## Calculated distance to the site's neighbours and change in volume per atom of point defects in crystals that contain ruthenium

In this section I turn to 11 point defects in crystals that contain ruthenium. Their distance to the site's neighbours and change in volume per atom, as listed below, come from calculations with HSE06 that I carried out in the unnamed plane-wave code.

```
crystal,crystal structure,defect,mean distance to neighbours (Å),change in volume (%)
CaRuO3,P6_322,"Y-doped, cell of 30 atoms",2.2858,-0.631
Al2Ru,Fddd,"Ga-doped, cell of 48 atoms",2.6428,0.043
Al3Ru4Mo,I4/mmm,"Ir-doped, cell of 32 atoms",2.6184,0.110
NbRu3,Cu3Au type,11.1% Zr,2.7747,0.587
Al6Ni3PtRu2,P4/mmm,"Ag-doped, cell of 48 atoms",2.7808,0.662
SrRuP2O8,C2/m,"Si-doped, cell of 36 atoms",1.6197,0.900
NbAlRu2,Heusler,"Sn-doped, cell of 32 atoms",2.7026,1.022
BaRuO3,R-3m,"F-doped, cell of 30 atoms",2.1694,1.166
VRu,CsCl type,"Ti-doped, cell of 32 atoms",2.5921,1.307
RuSi,CsCl type,"Ag-doped, cell of 32 atoms",2.5949,1.797
Ru2B3,P6_3/mmc,"Al-doped, cell of 40 atoms",2.3098,2.435
```

Of the crystals in the table, Al-doped Ru2B3 has the largest change in volume per atom, 2.435 %, and Y-doped CaRuO3 the smallest, -0.631 %. For these crystals, distance to the site's neighbours and change in volume per atom seem to vary independently of one another. Although the distance to the site's neighbours of Y-doped CaRuO3 (2.2858 Å) is close to that of Al-doped Ru2B3 (2.3098 Å), their changes in volume per atom differ markedly, at -0.631 % and 2.435 %.